## A survey of mean nearest-neighbour distance and lattice parameter c in crystals of space group P222

Below, 9 crystals of space group P222 are compared by their mean nearest-neighbour distance and lattice parameter c, each calculated with MACE-MPA-0 as implemented in MACE 0.3.16.

| crystal | mean nearest-neighbour distance (Å) | c (Å) |
|---|---|---|
| KCuHgI4 | 2.80 | 8.1625 |
| RbYCdN2 | 2.51 | 6.7209 |
| CuAuHgI4 | 2.70 | 6.5446 |
| CuAgHgI4 | 2.71 | 6.5220 |
| GaInCdTe4 | 2.74 | 6.4381 |
| LiCuHgI4 | 2.70 | 6.3986 |
| GaInCdSe4 | 2.53 | 6.0833 |
| GaInCdS4 | 2.38 | 5.8789 |
| ZrHfTiGeO8 | 1.90 | 5.1353 |

Broadly, crystals with a larger lattice parameter c also tend to have a larger mean nearest-neighbour distance. Not every crystal follows this pattern. Compare RbYCdN2 and GaInCdTe4, whose lattice parameter c values are 6.7209 Å and 6.4381 Å, respectively. Although the lattice parameter c of RbYCdN2 is larger, its mean nearest-neighbour distance (2.51 Å) is smaller than that of GaInCdTe4 (2.74 Å).

The mean nearest-neighbour distance spans from 1.90 Å for ZrHfTiGeO8 up to 2.80 Å for KCuHgI4. When a single element is replaced by the next heavier member of its group, the mean nearest-neighbour distance increases each time (GaInCdS4 2.38 Å, GaInCdSe4 2.53 Å, GaInCdTe4 2.74 Å).